Using r2SCAN+D3(BJ)-ATM as implemented in the unnamed plane-wave code, the maximum atomic spin moment and volume per atom were computed for 6 crystals of 5 elements. The table summarizes these values. While the other quantities were calculated, the mean atomic mass is obtained simply from the formula.

| crystal | max. spin moment of an atom (μB) | mean atomic mass (u) | volume per atom (Å³) |
|---|---|---|---|
| CuH12C4N20Cl2 (P4nc) | 0.69 | 12.17 | 10.014 |
| CdCu3SiSnO8 (R3m) | 0.68 | 41.27 | 11.130 |
| CuH12C4Br2N20 (P4nc) | 0.69 | 14.45 | 10.716 |
| CuH12C4I2N20 (P4nc) | 0.68 | 16.86 | 12.301 |
| LaDyRu6B3C (P-6m2) | 4.79 | 79.36 | 13.040 |
| CuH12C4N20F2 (P4nc) | 0.71 | 11.33 | 8.999 |

The mean atomic mass and the volume per atom tend to rise together: most crystals with a higher mean atomic mass also have a larger volume per atom. A case that does not fit is that of CdCu3SiSnO8 and CuH12C4I2N20. The mean atomic mass is 41.27 u for CdCu3SiSnO8 and 16.86 u for CuH12C4I2N20, and the volume per atom is 11.130 Å³ and 12.301 Å³, so the crystal with the higher mean atomic mass here has the smaller volume per atom. Among the crystals in the table, LaDyRu6B3C has the largest volume per atom, at 13.040 Å³, and CuH12C4N20F2 the smallest, at 8.999 Å³.